## Formation energy, mean nearest-neighbour distance and density of crystals of three elements

I calculated the formation energy, mean nearest-neighbour distance and density of 15 crystals of three elements with r2SCAN, running the unnamed code, and set out the values in the table below. I have included the mean atomic mass for reference. It is taken from the formula, not computed.

```
crystal   structure  mean atomic mass (u)  formation energy (eV/atom)  mean nearest-neighbour distance (Å)  density (g/cm³)
Ca2Ga2O5       Ima2                  33.3                     -2.6336                               1.9715              4.6
ZnCd2O3        Imm2                  56.4                     -1.3041                               2.0446              6.4
Be3CuS4       P-43m                  27.4                     -0.9244                               2.1314              3.0
W3Mo5N8        C2/m                  71.5                     -0.4051                               2.1554             11.8
VCo2Si6       P-3m1                  37.5                     -0.2872                               2.2942              4.6
NiPdSi        P-62m                  64.4                     -0.6098                               2.3566              8.6
BaWS4        I4_1/a                  74.9                     -1.2511                               2.3694              4.3
W2MoSe9        Cmmm                  97.9                      0.1284                               2.4590              5.0
Al2CuIr        Cmme                  77.4                     -0.7242                               2.5421              9.7
AlCuPd2        Pmmm                  75.8                     -0.5802                               2.5607              9.2
ZrRuSi         Ima2                  73.5                     -1.0048                               2.5771              7.7
Hg2SeS           Cm                 128.1                     -0.2336                               2.5968              7.7
ZnPbSe2      I4/mcm                 107.6                     -0.6014                               2.6868              7.6
Ta2Si3Ge       P4mm                  86.5                     -0.3030                               2.6909              9.6
CsSnCl3        Pnma                  71.6                     -1.6458                               2.8431              3.7
```

Looking down the table, I see that the crystals with a higher mean atomic mass mostly show a larger mean nearest-neighbour distance too. Consider W2MoSe9 and CsSnCl3. The mean atomic mass is 97.9 u for W2MoSe9 and 71.6 u for CsSnCl3, so W2MoSe9 has the higher mean atomic mass. Its mean nearest-neighbour distance, however, is smaller: 2.4590 Å, as against 2.8431 Å. The largest mean nearest-neighbour distance in the table belongs to CsSnCl3 and the smallest to Ca2Ga2O5.